For this table I ran VASP with PBE on 8 crystals of three elements and took their net spin moment per atom, formation energy and volume per atom from the output. The column with the mean atomic mass is taken from the formula, not from the calculations.

```
crystal            net moment per atom (μB)  formation energy (eV/atom)  mean atomic mass (u)  volume per atom (Å³)
TiVO4 (Imm2)                           0.17                      −2.682                  27.1                  11.4
V3InO6 (R3)                            0.20                      −1.897                  36.4                  23.2
AlMo4Se8 (F-43m)                       0.07                      −0.628                  80.2                  20.9
Mn4P2C (P-62m)                         1.02                      −0.356                  42.0                  10.9
Fe12As3P4 (P-6)                        0.73                      −0.287                  53.6                  11.6
Ti4CrBi2 (I4/mcm)                      0.00                      −0.216                  94.5                  20.3
Ba7V2Al11 (P-3m1)                      0.00                      −0.077                  68.0                  27.2
YMn8Fe4 (I4/mmm)                       0.30                       0.010                  57.8                  12.5
```

Where the net spin moment per atom is larger, the volume per atom is mostly smaller. I'd point out V3InO6 and Ti4CrBi2 as a counterexample. V3InO6 has a net spin moment per atom of 0.20 μB and Ti4CrBi2 one of 0.00 μB, while their volumes per atom are 23.2 Å³ and 20.3 Å³, so the volume per atom of V3InO6 is larger. Of all the crystals here, Ba7V2Al11 has the largest volume per atom, 27.2 Å³, and Mn4P2C the smallest volume per atom, 10.9 Å³.